# Results for crystals with the cubic perovskite structure that contain oxygen: shear modulus and elastic constant C44

In the table below are the shear modulus and elastic constant C44 of 11 crystals with the cubic perovskite structure that contain oxygen. These values were not taken from elsewhere but calculated by us with PBEsol in CP2K 2026.2.

\begin{tabular}{lrr}
\hline
crystal & shear modulus (GPa) & C44 (GPa) \\
\hline
SrPbO3 & 63 & 48 \\
MgSnO3 & 73 & 57 \\
SnPbO3 & 83 & 80 \\
CaSnO3 & 84 & 71 \\
SrMoO3 & 85 & 66 \\
BaSnO3 & 92 & 94 \\
SrHfO3 & 107 & 89 \\
BaGeO3 & 113 & 143 \\
BaTiO3 & 118 & 130 \\
SrTiO3 & 118 & 116 \\
SrSiO3 & 157 & 223 \\
\hline
\end{tabular}

Of all the entries, SrSiO3 shows the highest shear modulus, namely 157 GPa, and SrPbO3 the lowest, namely 63 GPa. Looking across the table, the shear modulus and the elastic constant C44 mostly move together, so that a higher shear modulus usually comes with a higher elastic constant C44. Against this trend, SrMoO3 combines a higher shear modulus than SnPbO3 (85 GPa versus 83 GPa) with an elastic constant C44 that is lower (66 GPa versus 80 GPa). Taking the mean shear modulus separately, we obtain 83 GPa for the 4 crystals that contain tin and 109 GPa for all others.